A worked example: volume per atom, effective electron mass and density in crystals that contain selenium

We calculated the volume per atom, effective electron mass and density of 14 crystals that contain selenium with PBEsol, running the calculations in GPAW 26.7.0. The table gathers the results. One column needs no calculation at all: the mean atomic mass comes straight from the formula.

```
crystal             volume per atom (Å³)  electron mass (mₑ)  mean atomic mass (u)  density (g/cm³)
Zn2CdTe2Se (I-4m2)                  27.8               0.071                  96.2             5.76
LiInSe2 (P-4m2)                     25.7               0.153                  69.9             4.51
ZnCdSe2 (R3m)                       25.1               0.067                  83.9             5.55
MgCd2SeS2 (Imm2)                    25.0               0.151                  65.4             4.34
LiIn2CuSe4 (I-4)                    24.9               0.075                  77.0             5.14
Ga2Se3 (P6_122)                     24.7               0.126                  75.3             5.06
Mg6TeSeS4 (P3m1)                    24.7               0.230                  40.1             2.69
Ga2Se3 (Cc)                         24.5               0.125                  75.3             5.11
Mg2SeS (P3m1)                       24.3               0.223                  39.9             2.73
LiGaSe2 (I-42d)                     23.3               0.233                  58.7             4.18
Na3AsSe2S2 (P2_1)                   22.8               0.496                  45.7             3.32
MgSe (rock salt)                    20.2               0.284                  51.6             4.24
ScCu3Se3 (R-3)                      17.9               0.886                  67.5             6.27
Al4SeCN2 (I-42m)                    13.2               0.202                  28.4             3.56
```

Scanning the effective electron mass column, you will find the largest value for ScCu3Se3, at 0.886 mₑ, and the smallest for ZnCdSe2, at 0.067 mₑ. As a rough rule, crystals with a larger effective electron mass tend to have a smaller volume per atom. Not every pair follows this rule. LiInSe2 has a larger effective electron mass than LiIn2CuSe4 (0.153 mₑ against 0.075 mₑ), yet its volume per atom is larger: 25.7 Å³ against 24.9 Å³.